**Calculated lattice parameter b and transverse speed of sound for crystals of space group Immm that contain germanium**

PBEsol calculations in the unnamed plane-wave code gave the lattice parameter b and transverse speed of sound listed here for 7 crystals of space group Immm that contain germanium. Unlike the other columns, the mean atomic mass is taken from the formula.

\begin{tabular}{lrrr}
\hline
crystal & mean atomic mass (u) & b (Å) & transverse speed of sound (km/s) \\
\hline
Ti2GeSnO8 & 34.6 & 6.504 & 4.401 \\
Ti2SiGeO8 & 27.0 & 6.322 & 5.302 \\
Mn3Fe6SiGe2 & 56.1 & 5.592 & 2.923 \\
SiGe2SnO8 & 35.0 & 6.258 & 4.421 \\
Hf2GeSnO8 & 56.4 & 6.668 & 3.531 \\
Mn3Fe6Si2Ge & 52.4 & 5.564 & 3.065 \\
Ge3Se2S & 68.0 & 5.494 & 3.034 \\
\hline
\end{tabular}

Where the transverse speed of sound is higher, the mean atomic mass is usually lower. Compare SiGe2SnO8 and Ti2GeSnO8: the transverse speed of sound of SiGe2SnO8 is higher (4.421 km/s against 4.401 km/s), but its mean atomic mass is higher (35.0 u against 34.6 u).